**Density, formation energy and minimum direct gap across crystals of three elements**

Table of density, formation energy and minimum direct gap for 9 crystals of three elements. The calculations were done in the unnamed plane-wave code with HSE06. Mean atomic mass is worked out from the formula, not computed in the runs.

```
crystal    structure  density (g/cm³)  mean atomic mass (u)  formation energy (eV/atom)  minimum direct gap (eV)
Al2In3As5        R3m             4.90                 77.30                       -0.44                     1.01
MgGeSe3          R-3             4.96                 66.77                       -0.56                     0.79
InAgS2         I-42d             4.80                 71.70                       -0.57                     1.52
AlAuSe2        I-42d             6.53                 95.47                       -0.60                     1.15
Ru2SiGe         P2_1             9.35                 75.71                       -0.65                     0.77
HfCdN2      I4_1/amd            10.42                 79.73                       -0.77                     2.73
MgZnTe2        I-42d             4.57                 86.22                       -0.82                     2.70
SrPb3O4         I4mm             7.41                 96.65                       -1.41                     3.33
CsBaBr3         Pnma             3.97                101.99                       -2.30                     5.52
```

- On the whole, crystals with a higher mean atomic mass have a lower formation energy, though not every pair follows this.
- Al2In3As5 and InAgS2 don't fit this. The mean atomic mass of Al2In3As5 is higher (77.30 u vs. 71.70 u), but its formation energy of -0.44 eV/atom is higher than the -0.57 eV/atom of InAgS2.
- AlAuSe2 also goes against the trend when compared with HfCdN2. It has the higher mean atomic mass, 95.47 u to 79.73 u, and still its formation energy of -0.60 eV/atom is higher than the -0.77 eV/atom found for HfCdN2.
- AlAuSe2 and SrPb3O4 have nearly the same mean atomic mass (95.47 u and 96.65 u) but clearly different formation energies: -0.60 eV/atom and -1.41 eV/atom.
- The formation energy of Al2In3As5 is highest in the table at -0.44 eV/atom, while that of CsBaBr3 is lowest at -2.30 eV/atom.